We calculated the formation energy, density and effective hole mass of 15 crystals that contain aluminium with PBE. The calculations were run in VASP 6.6.1, and the results are collected in the table below.

| crystal | structure | formation energy (eV/atom) | density (g/cm³) | hole mass (mₑ) |
|---|---|---|---|---|
| LuYAl2O6 | Pmma | −3.3146 | 6.705 | 1.0 |
| LaAl2BiO6 | P-3m1 | −2.5061 | 6.125 | 2.0 |
| AlBiO3 | R32 | −1.8781 | 7.527 | 1.0 |
| Zn6AlGa3O12 | Pm | −1.6951 | 5.413 | 1.0 |
| YScAlN3 | Pm | −1.4299 | 4.769 | 0.8 |
| Sc4AlInN6 | Cm | −1.3464 | 4.964 | 0.5 |
| Y2ScAl3N6 | Pmmm | −1.1237 | 4.647 | 0.3 |
| Al3GaPN3 | P6_3mc | −0.8632 | 3.556 | 0.6 |
| YAl2Ga3N6 | Cm | −0.8549 | 4.891 | 1.2 |
| Al3Ga2N5 | R-3m | −0.7177 | 5.387 | 1.2 |
| Al5AsP4 | I-4 | −0.6000 | 2.595 | 0.3 |
| Al3Ga3As4P2 | Pmn2_1 | −0.4396 | 3.979 | 0.2 |
| AlGaIn2P4 | P-4m2 | −0.3588 | 3.980 | 0.2 |
| AlIn3P4 | Amm2 | −0.3144 | 4.127 | 0.2 |
| Al5GaSb5P | Pm | −0.2051 | 4.109 | 0.2 |

As a rule, crystals with a higher density have a lower formation energy, though the tendency is not strict. AlIn3P4 and Al3GaPN3 show an exception. The density is higher for AlIn3P4 (4.127 g/cm³, against 3.556 g/cm³ for Al3GaPN3), yet the formation energy of AlIn3P4 is higher: −0.3144 eV/atom against −0.8632 eV/atom.